GPAW 26.7.0 calculations with PBE give the Poisson's ratio, lattice parameter a and elastic constant C44 listed here for 15 crystals with the Heusler structure.

| crystal | Poisson's ratio | a (Å) | C44 (GPa) |
|---|---|---|---|
| CsRbAu2 | 0.267 | 8.5941 | 5.67 |
| Li2TlPb | 0.329 | 7.0504 | 17.44 |
| Li2LaGa | 0.264 | 6.9117 | 22.28 |
| Li2CdPb | 0.288 | 6.8559 | 30.77 |
| Li2AlIn | 0.273 | 6.5452 | 47.74 |
| Mg2ZnAg | 0.322 | 6.6304 | 47.79 |
| LiPd2Sb | 0.375 | 6.3732 | 53.32 |
| Li2ZnAl | 0.268 | 6.2332 | 56.84 |
| LiGa2Pd | 0.349 | 6.1899 | 59.18 |
| LiGa2Pt | 0.357 | 6.1858 | 61.49 |
| LiIn2Rh | 0.322 | 6.5259 | 62.83 |
| ZrCu2Ag | 0.367 | 6.3337 | 63.71 |
| LiGa2Ni | 0.282 | 5.9351 | 78.05 |
| TiNbRu2 | 0.366 | 6.2552 | 79.22 |
| CoRu2Sn | 0.345 | 6.1946 | 87.77 |

The elastic constant C44 and the lattice parameter a tend to move in opposite directions: a higher elastic constant C44 mostly comes with a smaller lattice parameter a. An exception: TiNbRu2 has a higher elastic constant C44 than LiGa2Pt (79.22 GPa against 61.49 GPa), while its lattice parameter a is larger (6.2552 Å against 6.1858 Å).